Electron affinity, minimum direct gap and ionisation energy across films with (11-20) faces that contain sulfur

For 16 films with (11-20) faces that contain sulfur I calculated the electron affinity, minimum direct gap and ionisation energy with PBE0@PBE, using GPAW, and collected the results below. All structures come from an earlier relaxation with PBE.

| crystal | crystal structure | film | electron affinity (eV) | minimum direct gap (eV) | ionisation energy (eV) |
|---|---|---|---|---|---|
| SrCaTeS(11-20) | R3m | 4.4 Å | 1.78 | 3.89 | 5.7 |
| CdS(11-20) | wurtzite | 10.5 Å | 3.81 | 3.29 | 7.1 |
| NaYS2(11-20) | R-3m | 8.0 Å | 1.77 | 4.37 | 6.1 |
| Zn3CdSe2S2(11-20) | P3m1 | 10.0 Å | 3.46 | 3.31 | 6.8 |
| Pb2SeS(11-20) | R-3m | 10.8 Å | 3.93 | 1.24 | 5.2 |
| CdZnS2(11-20) | R3m | 4.0 Å | 3.09 | 4.15 | 7.2 |
| Al2CS(11-20) | R3m | 8.6 Å | 3.43 | 2.31 | 5.5 |
| Mg3TeSeS(11-20) | P3m1 | 4.3 Å | 2.60 | 4.61 | 7.1 |
| Cd2TeS(11-20) | R3m | 4.4 Å | 3.11 | 3.51 | 6.6 |
| La2SO2(11-20) | P-3m1 | 8.1 Å | 0.82 | 4.69 | 5.3 |
| Zn3TeSeS(11-20) | P3m1 | 6.1 Å | 3.11 | 3.52 | 6.6 |
| MgPbSeS(11-20) | R3m | 6.1 Å | 3.26 | 2.14 | 5.4 |
| CdHgS2(11-20) | R3m | 10.5 Å | 4.33 | 2.42 | 6.8 |
| SnPbTeS(11-20) | R3m | 4.4 Å | 3.01 | 2.57 | 5.4 |
| MgZnSeS(11-20) | P3m1 | 10.1 Å | 2.99 | 4.15 | 7.1 |
| SnPbSeS(11-20) | R3m | 4.3 Å | 2.86 | 2.78 | 5.5 |

As a rule, though with exceptions, the electron affinity is smaller where the minimum direct gap is larger. Zn3TeSeS(11-20) and SnPbSeS(11-20) go against this. Zn3TeSeS(11-20) has the larger minimum direct gap of the two (3.52 eV against 2.78 eV), yet its electron affinity is larger: 3.11 eV against 2.86 eV. The largest electron affinity belongs to CdHgS2(11-20) (4.33 eV), the smallest to La2SO2(11-20) (0.82 eV). 5 of the crystals contain cadmium. Their electron affinity averages 3.56 eV, while the others come to 2.69 eV.